### Calculated band gaps of crystals of space group R3 that contain germanium

For 12 crystals of space group R3 that contain germanium, the band gaps given here were obtained from WC calculations carried out with FLEUR. Each structure entered these calculations after a prior relaxation with PBEsol. Unlike the other columns, the mean atomic mass is derived from the formula rather than calculated.

| crystal | mean atomic mass (u) | band gap (eV) |
|---|---|---|
| MgZnGe2O6 | 33.09 | 2.948 |
| ZnCdGe2O6 | 41.90 | 1.912 |
| Mn3MoGe4 | 68.91 | 0.000 |
| SrCa2Ga3Ge3H3 | 49.82 | 0.353 |
| HfZnGeSnO6 | 53.12 | 1.910 |
| ZnGeSn2O6 | 47.14 | 0.972 |
| Co3IrSi3Ge | 65.74 | 0.000 |
| Cd2GeSnO6 | 51.22 | 0.864 |
| Co4Si3Ge | 49.08 | 0.000 |
| Co3MoGe4 | 70.41 | 0.000 |
| Ru4Si3Ge | 70.15 | 0.186 |
| MgCdGeSnO6 | 42.40 | 1.592 |

The mean atomic mass and the band gap tend to move in opposite directions: where the mean atomic mass is higher, the band gap is mostly smaller. The tendency does not hold for every pair. HfZnGeSnO6 has the higher mean atomic mass (53.12 u against 49.08 u for Co4Si3Ge), yet its band gap of 1.910 eV is larger than that of Co4Si3Ge, at 0.000 eV. Taken separately, the 6 crystals that contain oxygen average 1.700 eV in band gap, and the rest average 0.090 eV.